Calculated minimum direct gap, electron affinity and mean nearest-neighbour distance for films with (11-20) faces that contain sulfur

The table below lists the minimum direct gap, electron affinity and mean nearest-neighbour distance of 13 films with (11-20) faces that contain sulfur, all calculated with PBE in the unnamed plane-wave code.

| crystal | crystal structure | film | minimum direct gap (eV) | electron affinity (eV) | mean nearest-neighbour distance (Å) |
|---|---|---|---|---|---|
| NaBiS2(11-20) | R-3m | 8.1 Å | 2.05 | 2.97 | 2.637 |
| Mg2Zn8Te5S5(11-20) | – | 8 Å, Te at the surface | 2.28 | 3.30 | 2.399 |
| LiCuS(11-20) | P6_3/mmc | 9.7 Å | 2.31 | 3.42 | 2.305 |
| MgZn4S5(11-20) | R3m | 5.8 Å | 2.67 | 3.45 | 2.306 |
| ZnS(11-20) | wurtzite | 7.7 Å | 2.65 | 3.58 | 2.290 |
| MgZnSeS(11-20) | P3m1 | 10.1 Å | 2.44 | 3.59 | 2.397 |
| CdPbSeS(11-20) | R3m | 6.3 Å | 1.66 | 3.72 | 2.581 |
| CdS(11-20) | wurtzite | 8.4 Å | 1.84 | 4.29 | 2.500 |
| Cd4SeS3(11-20) | P3m1 | 10.6 Å | 1.55 | 4.37 | 2.536 |
| In2CS(11-20) | R3m | 9.6 Å | 0.27 | 4.45 | 2.271 |
| Cd3Hg2Se2S3(11-20) | R3m | 8.6 Å | 1.10 | 4.59 | 2.536 |
| Cd3TeS2(11-20) | P-3m1 | 8.0 Å | 0.36 | 4.71 | 2.602 |
| Ga2S3(11-20) | R-3c | 12.4 Å | 1.24 | 5.25 | 2.292 |

The electron affinity and the minimum direct gap mostly move in opposite directions here. The tendency does not hold everywhere. Compare ZnS(11-20) and NaBiS2(11-20): the electron affinity is 3.58 eV for ZnS(11-20) and 2.97 eV for NaBiS2(11-20), while the minimum direct gap is 2.65 eV for ZnS(11-20) and 2.05 eV for NaBiS2(11-20), so the minimum direct gap of ZnS(11-20) is larger. We find a further case in Ga2S3(11-20) and In2CS(11-20). With 5.25 eV, the electron affinity of Ga2S3(11-20) is larger than the 4.45 eV of In2CS(11-20), yet the minimum direct gap of Ga2S3(11-20), 1.24 eV, is larger than that of In2CS(11-20), 0.27 eV. Compare Cd4SeS3(11-20) and In2CS(11-20). Their electron affinities are close, at 4.37 eV and 4.45 eV, while the minimum direct gap is 1.55 eV for Cd4SeS3(11-20) and 0.27 eV for In2CS(11-20).